### Results for crystals that contain barium: band gaps

Calculations with vdW-DF-C09 in SIESTA gave the band gaps of the 9 crystals that contain barium shown below. The crystal structures were relaxed beforehand with PBEsol. Mean atomic mass is determined by the formula and was not calculated.

| crystal | structure | mean atomic mass (u) | band gap (eV) |
|---|---|---|---|
| Ba2ZrSnO6 | Fm-3m | 58.06 | 3.95 |
| CsRb3Ba4I12 | Pm | 123.07 | 3.90 |
| Ba3SrTa2O9 | P-3m1 | 67.03 | 3.42 |
| BaLaBiCl8 | C2 | 69.89 | 2.99 |
| Ba3SrNb2O9 | P-3m1 | 55.29 | 2.97 |
| BaSn2PbO6 | P4/mmm | 67.79 | 0.84 |
| BaMg2Pb2 | P4/nmm | 120.07 | 0.00 |
| BaMn2P2 | I4/mmm | 61.83 | 0.00 |
| Ba2TiNbO6 | P4/mmm | 51.14 | 0.00 |

The band gap hardly separates Ba2ZrSnO6 (3.95 eV) from CsRb3Ba4I12 (3.90 eV). Their mean atomic masses, 58.06 u and 123.07 u, differ distinctly. Knowing the band gap of a crystal in this table says little about its mean atomic mass.